**Density of states near the Fermi level, degree of spin polarisation near the Fermi level and net spin moment per atom for a set of crystals of four elements**

We computed the density of states near the Fermi level, degree of spin polarisation near the Fermi level and net spin moment per atom of 7 crystals of four elements with LDA in GPAW 26.7.0. The values are listed below. The geometries entering these calculations come from a prior relaxation with PBE. No calculation is needed for the mean atomic mass, which follows from the formula.

```
crystal,structure,DOS within 0.2 eV of the Fermi level (states/eV per atom),degree of spin polarisation (%),net moment per atom (μB),mean atomic mass (u)
MnFeCo3Ni3,P-4m2,1.28,5,1.348,57.96
MnNiPdPt,Pmmm,1.09,8,1.111,103.78
ScMn5Sn2C2,I4/mmm,1.30,11,0.970,58.11
ZrHfCr2N4,Cmmm,0.37,17,0.706,53.72
CaRu2PbO6,I-42m,0.79,25,0.214,54.54
KMoAsCl2,P-6m2,0.30,35,0.236,56.17
Cs2MnTlF6,Fm-3m,0.38,100,0.400,63.91
```

In most cases, a higher degree of spin polarisation near the Fermi level goes together with a smaller net spin moment per atom. A comparison of Cs2MnTlF6 with CaRu2PbO6 runs against this tendency: Cs2MnTlF6 has a higher degree of spin polarisation near the Fermi level (100 % against 25 %), and yet its net spin moment per atom, 0.400 μB, is larger than the 0.214 μB of CaRu2PbO6. The degree of spin polarisation near the Fermi level ranges from 5 % for MnFeCo3Ni3 to 100 % for Cs2MnTlF6.

Not all of these crystals are necessarily possible to make. Calculations like these cannot settle that, and some are known only on paper.